Log entry, crystals that contain nitrogen: mean nearest-neighbour distance and maximum atomic spin moment

We ran PBE calculations in GPAW 26.7.0 on 6 crystals that contain nitrogen and collected their mean nearest-neighbour distance and maximum atomic spin moment in the table below. We list the mean atomic mass for reference only, since it comes from the formula and not from the calculations.

\begin{tabular}{lrrrr}
\hline
crystal & structure & mean nearest-neighbour distance (Å) & max. spin moment of an atom (μB) & mean atomic mass (u) \\
\hline
TiCrN2 & P3m1 & 1.949 & 2.023 & 32 \\
Co4N & Pm-3m & 2.021 & 1.946 & 50 \\
HfTa2CrN4 & P3m1 & 1.980 & 1.679 & 81 \\
TaCrN2 & P-6 & 2.043 & 1.506 & 65 \\
TiNbN2 & P-6m2 & 2.186 & 0.422 & 42 \\
CrWSiN & Pmm2 & 2.169 & 0.392 & 69 \\
\hline
\end{tabular}

The largest mean nearest-neighbour distance belongs to TiNbN2, with 2.186 Å, and the smallest mean nearest-neighbour distance to TiCrN2, with 1.949 Å. The maximum atomic spin moment and the mean nearest-neighbour distance mostly move in opposite directions here, with a few crystals out of step. An exception to watch for is Co4N. Its maximum atomic spin moment of 1.946 μB is above the 1.679 μB of HfTa2CrN4, and still its mean nearest-neighbour distance (2.021 Å) is larger than that of HfTa2CrN4 (1.980 Å).